Calculated minimum direct gaps of crystals of space group P4/mmm that contain oxygen

Using VASP 6.6.1 with B3LYP, the minimum direct gaps were calculated for 11 crystals of space group P4/mmm that contain oxygen, and the results are gathered in the table. The crystal structures had been relaxed beforehand with r2SCAN. Unlike the other columns, the mean atomic mass comes from the formula alone rather than from the calculations.

```
crystal    minimum direct gap (eV)  mean atomic mass (u)
Sr2TiSnO6                      4.0                  43.8
SrHf2PbO6                      4.9                  74.8
Ca2TiSnO6                      4.3                  34.3
TiPbSO2                        1.3                  63.8
ScNbPb2O6                      2.9                  64.8
BaTiSO2                        2.1                  49.9
NaLaTi2O6                      3.9                  35.4
Ca2ScNbO6                      3.1                  31.4
CaTiSO2                        2.6                  30.4
BaCaTi2O6                      3.8                  36.9
Ba2TiSnO6                      4.7                  53.7
```

For these crystals, the mean atomic mass and the minimum direct gap appear to vary independently of each other. Among these crystals, SrHf2PbO6 has the largest minimum direct gap at 4.9 eV, while TiPbSO2 has the smallest at 1.3 eV.